# Crystals of space group Ima2 that contain oxygen: calculated formation energy, lattice parameter c and band gap

All entries in the table below, the formation energy, lattice parameter c and band gap of 6 crystals of space group Ima2 that contain oxygen, are results of calculations with r2SCAN performed in the unnamed plane-wave code.

| crystal | formation energy (eV/atom) | c (Å) | band gap (eV) |
|---|---|---|---|
| Ca2Sc2O5 | -3.494 | 5.670 | 4.24 |
| Ca2Ga2O5 | -2.634 | 5.352 | 3.00 |
| Lu2SO2 | -3.278 | 5.848 | 2.72 |
| Ca2In2O5 | -2.376 | 5.759 | 1.52 |
| Sr2In2O5 | -2.361 | 5.836 | 1.47 |
| Ba2In2O5 | -2.318 | 5.983 | 1.40 |

The lattice parameter c is largest for Ba2In2O5 (5.983 Å) and smallest for Ca2Ga2O5 (5.352 Å). The lattice parameter c and the band gap broadly run against each other: where the lattice parameter c is larger, the band gap is usually smaller. One exception is Ca2Sc2O5: its lattice parameter c of 5.670 Å is larger than that of Ca2Ga2O5 (5.352 Å), but its band gap, 4.24 eV, is larger than the 3.00 eV of Ca2Ga2O5. The 3 crystals that contain calcium have a mean lattice parameter c of 5.594 Å, the others one of 5.889 Å.